**Computed lattice parameter a and Debye temperature of crystals with the wurtzite structure**

Listed below are 13 crystals with the wurtzite structure with their lattice parameter a and Debye temperature, all calculated with PET-OMAD-S+D3(BJ) in UPET 0.3.1.

```
crystal  a (Å)  elastic Debye temperature (K)
AlP       3.83                          501.6
InP       4.11                          283.9
LiBr      4.06                          147.4
AlN       3.10                          911.2
AlAs      3.97                          351.5
ZnO       3.21                          370.7
InSb      4.54                          181.3
CdTe      4.52                          150.2
AlSb      4.29                          273.2
InAs      4.25                          225.1
CdS       4.08                          202.3
InN       3.52                          354.3
CdSe      4.25                          166.7
```

Crystals with a larger lattice parameter a mostly have a lower Debye temperature, though there are exceptions. For AlSb (lattice parameter a 4.29 Å, Debye temperature 273.2 K) and LiBr (lattice parameter a 4.06 Å, Debye temperature 147.4 K), the tendency fails: the larger lattice parameter a belongs to AlSb, yet its Debye temperature is higher. Among all entries, AlN shows the highest Debye temperature (911.2 K) and LiBr the lowest (147.4 K).